The following table reports calculated values of the density and mean nearest-neighbour distance for 13 crystals that contain antimony, obtained at the PET-OMat-S level in UPET 0.3.1. Unlike the other entries, the mean atomic mass is taken from the formula rather than from the calculations.

```
crystal	structure	mean atomic mass (u)	density (g/cm³)	mean nearest-neighbour distance (Å)
K2AgSbI6	Fm-3m	106.92	4.1	3.250
In2Sb2Te4SeS	Imm2	109.46	6.2	2.973
Pt6PbSb	P4/mmm	187.43	17.9	2.874
CdSb	wurtzite	117.09	5.8	2.803
ZnSb2	Pa-3	102.97	6.7	2.790
Ni3Sb	Cu3Au type	74.46	9.6	2.632
Al2In5Sb2As5	R3m	89.01	5.0	2.623
ZnNiSb	half-Heusler	81.94	7.8	2.574
Co2Pd2BiSbAs2	Pmm2	101.41	9.4	2.544
InBSb2	P-4m2	92.29	5.8	2.495
AlGa3SbAsP2	Pmm2	61.85	4.3	2.454
Ga5Sb4N	Imm2	84.97	5.5	2.412
Cu3SbS4	I-42m	55.08	4.6	2.323
```

Of the crystals in the table, K2AgSbI6 has the largest mean nearest-neighbour distance, at 3.250 Å, while Cu3SbS4 has the smallest, at 2.323 Å. The data suggest that the mean nearest-neighbour distance is generally larger in crystals whose mean atomic mass is higher. One departure from the trend concerns InBSb2 and Ni3Sb. Although the mean atomic mass of InBSb2 is higher, at 92.29 u compared with 74.46 u, its mean nearest-neighbour distance is smaller, 2.495 Å against 2.632 Å.